This table gives calculated maximum shift of a host atom and gap between filled and empty levels of 6 point defects in crystals that contain sulfur. The calculations were done with rev-vdW-DF2 in VASP.

```
crystal    crystal structure                                                       defect  max. shift of a host atom (Å)  gap between filled and empty levels (eV)
SiS2                    Ibam                                 Si vacancy, cell of 35 atoms                           0.94                                     2.202
PdPtSe2S2                P-1  Pt-on-Se antisite (next to 2 Pd and 1 Se), cell of 24 atoms                           0.22                                     0.350
PtSnS4                 P-3m1                                 Pt vacancy, cell of 23 atoms                           0.81                                     0.286
Mo2Te3S                 P3m1                            Te interstitial, cell of 25 atoms                           1.17                                     0.000
PdSeS                 Pca2_1                          Se-on-Pd antisite, cell of 24 atoms                           0.26                                     0.000
GeSb2S4                  R3m             Ge-on-S antisite (site 2 of 4), cell of 28 atoms                           0.26                                     0.000
```

The Te interstitial in Mo2Te3S has the largest maximum shift of a host atom in the table (1.17 Å), and the Pt-on-Se antisite in PdPtSe2S2 has the smallest maximum shift of a host atom (0.22 Å). Compared crystal by crystal, maximum shift of a host atom and gap between filled and empty levels follow no recognizable pattern.